The table lists the mean nearest-neighbour distance, basal-plane product of resistivity and mean free path, basal-plane Drude plasma energy and density of 18 crystals that contain titanium, calculated with PBEsol in VASP 6.6.1.

| crystal | mean nearest-neighbour distance (Å) | basal-plane product of resistivity and mean free path (×10⁻¹⁶ Ω m²) | basal-plane Drude plasma energy (eV) | density (g/cm³) |
|---|---|---|---|---|
| TiTa3N2 (P3m1) | 2.14 | 12.05 | 4.845 | 13.25 |
| TiCuW2 (R3m) | 2.73 | 6.38 | 5.490 | 13.16 |
| Ti2Ta3 (I4/mmm) | 2.80 | 4.21 | 6.769 | 12.42 |
| Hf2TiCN2 (P-3m1) | 2.21 | 8.95 | 5.960 | 11.21 |
| TiTaCN (P3m1) | 2.19 | 8.76 | 4.351 | 10.04 |
| TiAlCuPt (P4mm) | 2.58 | 8.67 | 4.798 | 9.95 |
| ZrHfTiN3 (I4mm) | 2.17 | 6.41 | 7.970 | 9.09 |
| TiNbCu (P4/nmm) | 2.66 | 6.40 | 5.718 | 7.51 |
| TiMoC (R3m) | 2.09 | 13.99 | 3.354 | 6.93 |
| TiTaNbSi3 (I4mm) | 2.52 | 10.25 | 4.747 | 6.85 |
| TiNi (P4/nmm) | 2.47 | 7.98 | 4.212 | 6.74 |
| Zr2TiC3 (P-3m1) | 2.26 | 30.86 | 3.244 | 6.24 |
| Ti2Cu (I4/mmm) | 2.67 | 14.94 | 3.607 | 5.94 |
| Ti2VCN2 (I4mm) | 2.06 | 6.31 | 6.386 | 5.62 |
| TiNbSi (P3m1) | 2.53 | 10.04 | 4.544 | 5.58 |
| ZrTiSi (P4/nmm) | 2.69 | 9.99 | 4.083 | 5.39 |
| Ti2N (CdI2 type) | 2.07 | 8.18 | 3.807 | 5.02 |
| TiS (P4/nmm) | 2.44 | 5.94 | 6.208 | 4.49 |

- As a rule, the basal-plane Drude plasma energy is lower for the crystals whose basal-plane product of resistivity and mean free path is larger.
- TiTa3N2 departs from the tendency relative to Ti2N: a larger basal-plane product of resistivity and mean free path (12.05 ×10⁻¹⁶ Ω m² against 8.18 ×10⁻¹⁶ Ω m²) with a higher basal-plane Drude plasma energy (4.845 eV against 3.807 eV).
- The comparison of Hf2TiCN2 with TiNi gives another exception. The values of basal-plane product of resistivity and mean free path are 8.95 ×10⁻¹⁶ Ω m² for Hf2TiCN2 and 7.98 ×10⁻¹⁶ Ω m² for TiNi, and those of basal-plane Drude plasma energy are 5.960 eV and 4.212 eV. The basal-plane product of resistivity and mean free path of Hf2TiCN2 is thus larger, while its basal-plane Drude plasma energy is higher.
- With a basal-plane product of resistivity and mean free path of 6.38 ×10⁻¹⁶ Ω m² for TiCuW2 and 6.41 ×10⁻¹⁶ Ω m² for ZrHfTiN3, the two are almost equal in basal-plane product of resistivity and mean free path. Their basal-plane Drude plasma energy, at 5.490 eV and 7.970 eV, is not.
- ZrHfTiN3 has the highest basal-plane Drude plasma energy in the table, 7.970 eV, and Zr2TiC3 the lowest, 3.244 eV.

Calculations of this kind say nothing about whether each crystal can be made, and some of these crystals exist only on paper.